Crystals that contain oxygen: density and minimum direct gap

This table contains 14 crystals that contain oxygen with their density and minimum direct gap, calculated with MS2 in VASP.

```
crystal	density (g/cm³)	minimum direct gap (eV)
HfO2 (P4_2/mnm)	9.44	4.17
HfSnO4 (Cmmm)	8.15	2.73
TaInSn2O6 (P4/mmm)	7.69	1.71
La2O3 (P-3m1)	6.69	4.16
HfSi2SnO8 (I-4m2)	6.27	3.46
K2SrTa2O7 (I4/mmm)	6.14	2.72
Sc2AlBiO6 (R3)	6.05	2.78
TiGe3O8 (Immm)	5.55	2.09
ZrO2 (P4_2/mnm)	5.31	3.92
Sr2VAlO6 (Fm-3m)	5.29	1.57
Y2O3 (R-3c)	5.18	4.84
TiGeO3 (P4mm)	4.60	2.94
MgZrO3 (P4mm)	3.86	2.95
GeO2 (P6_222)	3.43	3.31
```

Density: maximum 9.44 g/cm³ for HfO2, minimum 3.43 g/cm³ for GeO2. There is no evident relation between minimum direct gap and density among these crystals. The 3 crystals that contain hafnium have a mean density of 7.95 g/cm³. For the others, the mean is 5.44 g/cm³.